### Calculated bulk modulus, shear modulus and formation energy for crystals that contain lead

The table lists 11 crystals that contain lead with their bulk modulus, shear modulus and formation energy, calculated with PET-OMAD-S in UPET.

```json
[
  {"crystal": "SiGeSnPb2C3", "structure": "P1", "bulk modulus (GPa)": 96, "shear modulus (GPa)": 55.6, "formation energy (eV/atom)": 0.8450},
  {"crystal": "SnPb", "structure": "P4/mmm", "bulk modulus (GPa)": 48, "shear modulus (GPa)": 9.2, "formation energy (eV/atom)": 0.0968},
  {"crystal": "Pb4IBr7", "structure": "Cm", "bulk modulus (GPa)": 16, "shear modulus (GPa)": 5.7, "formation energy (eV/atom)": -0.9665},
  {"crystal": "Pb2SeS", "structure": "Imma", "bulk modulus (GPa)": 50, "shear modulus (GPa)": 23.9, "formation energy (eV/atom)": -0.5334},
  {"crystal": "Ti2CdPb", "structure": "Imma", "bulk modulus (GPa)": 95, "shear modulus (GPa)": 38.2, "formation energy (eV/atom)": -0.0051},
  {"crystal": "Sn5Pb5Te4S6", "structure": "Cm", "bulk modulus (GPa)": 38, "shear modulus (GPa)": 17.2, "formation energy (eV/atom)": -0.4092},
  {"crystal": "Pb2HN", "structure": "R-3m", "bulk modulus (GPa)": 53, "shear modulus (GPa)": 45.0, "formation energy (eV/atom)": 0.4902},
  {"crystal": "GePb3", "structure": "P2/m", "bulk modulus (GPa)": 38, "shear modulus (GPa)": 7.9, "formation energy (eV/atom)": 0.1154},
  {"crystal": "SiGePbC", "structure": "P3m1", "bulk modulus (GPa)": 79, "shear modulus (GPa)": 44.8, "formation energy (eV/atom)": 0.6740},
  {"crystal": "Nb6SnPb", "structure": "Pm-3", "bulk modulus (GPa)": 152, "shear modulus (GPa)": 45.1, "formation energy (eV/atom)": -0.0692},
  {"crystal": "Pd8Ge4SnPb3", "structure": "Cm", "bulk modulus (GPa)": 112, "shear modulus (GPa)": 33.4, "formation energy (eV/atom)": -0.4263}
]
```

The bulk modulus and the shear modulus tend to rise together: a higher bulk modulus usually means a higher shear modulus. The tendency does not hold for Pd8Ge4SnPb3 and Pb2HN. Although Pd8Ge4SnPb3 has the higher bulk modulus, 112 GPa compared with 53 GPa, its shear modulus of 33.4 GPa is lower than the 45.0 GPa of Pb2HN. SiGeSnPb2C3 has the highest shear modulus in the table, 55.6 GPa, and Pb4IBr7 the lowest, 5.7 GPa.